## Crystals of space group P-6m2: minimum direct gap, density, formation energy and mean nearest-neighbour distance

We calculated the minimum direct gap, density, formation energy and mean nearest-neighbour distance of 7 crystals of space group P-6m2 with r2SCAN, using VASP. The values are collected below.

\begin{tabular}{lrrrr}
\hline
crystal & minimum direct gap (eV) & density (g/cm³) & formation energy (eV/atom) & mean nearest-neighbour distance (Å) \\
\hline
HfAg2PbO4 & 0.8 & 8.31 & -1.3904 & 2.16 \\
CsZnAs & 0.8 & 4.93 & -0.5687 & 2.91 \\
HgPb5S6 & 1.5 & 6.32 & -0.4672 & 2.80 \\
RbCdHCO3 & 1.6 & 4.27 & -1.2785 & 1.70 \\
Sc3GaN4 & 1.8 & 4.19 & -1.6187 & 2.11 \\
RbCa4AsO3 & 2.1 & 2.78 & -2.1191 & 2.39 \\
TiSiO4 & 4.4 & 1.89 & -3.1273 & 1.66 \\
\hline
\end{tabular}

Crystals with a larger minimum direct gap mostly have a lower density. An exception appears with HgPb5S6, whose minimum direct gap of 1.5 eV exceeds that of CsZnAs (0.8 eV). Its density, 6.32 g/cm³, is nevertheless higher than that of CsZnAs, 4.93 g/cm³. Of all entries, HfAg2PbO4 reaches the highest density with 8.31 g/cm³, while TiSiO4 stays at 1.89 g/cm³, the lowest value listed. These calculations say nothing about whether each crystal can be made. Some of them have never been more than hypothetical.